For 6 crystals of space group Pmc2_1, the table gives the Young's modulus and lattice parameter b. The calculations used rVV10 as implemented in the unnamed code.

```
crystal,Young's modulus (GPa),b (Å)
WMoO6,116.62,3.875
GeSnTe2,31.12,4.752
GeSnS2,47.33,4.444
GePbSe2,38.45,4.471
Ge2TeSe,27.53,4.546
GeSnSe2,39.28,4.577
```

Of all entries, WMoO6 has the highest Young's modulus (116.62 GPa). Ge2TeSe has the lowest (27.53 GPa). In general, a larger lattice parameter b goes with a lower Young's modulus, with some exceptions.

For GeSnTe2 and Ge2TeSe the order is not as expected. GeSnTe2 has a larger lattice parameter b (4.752 Å against 4.546 Å) and a higher Young's modulus (31.12 GPa against 27.53 GPa). In the series GeSnS2 47.33 GPa, GeSnSe2 39.28 GPa, GeSnTe2 31.12 GPa, the Young's modulus decreases at every step.